Density and volume per atom of crystals of the CsCl type

We calculated density and volume per atom for 14 crystals of the CsCl type. The method was PBE+rVV10L, and the program was VASP. Unlike the other columns, the mean atomic mass follows from the formula and was not calculated.

```
crystal  density (g/cm³)  volume per atom (Å³)  mean atomic mass (u)
ZnNi                 8.6                11.957                  62.0
GaNi                 8.7                12.275                  64.2
RuSi                 8.5                12.605                  64.6
NiGe                 8.4                13.005                  65.7
TiRu                 8.5                14.477                  74.5
AlPt                12.6                14.642                 111.0
NbRu                10.1                15.940                  97.0
ScRu                 7.4                16.389                  73.0
NbMo                 9.4                16.673                  94.4
ZrV                  6.3                18.811                  71.1
ScAg                 6.3                20.011                  76.4
ScCd                 6.0                21.859                  78.7
LaZn                 6.5                26.083                 102.1
LaHg                 9.6                29.362                 169.8
```

Of all entries, LaHg has the largest volume per atom (29.362 Å³). ZnNi has the smallest (11.957 Å³). As a tendency, a higher mean atomic mass goes with a larger volume per atom. AlPt and ScAg go against the tendency. The mean atomic mass is higher for AlPt, at 111.0 u against 76.4 u. Its volume per atom is still smaller, at 14.642 Å³ against 20.011 Å³. A further exception is NbRu compared with ZrV. The mean atomic mass of NbRu is higher: 97.0 u versus 71.1 u. Its volume per atom is still smaller: 15.940 Å³ versus 18.811 Å³. The 3 crystals that contain nickel have a mean volume per atom of 12.412 Å³. The others average 18.805 Å³.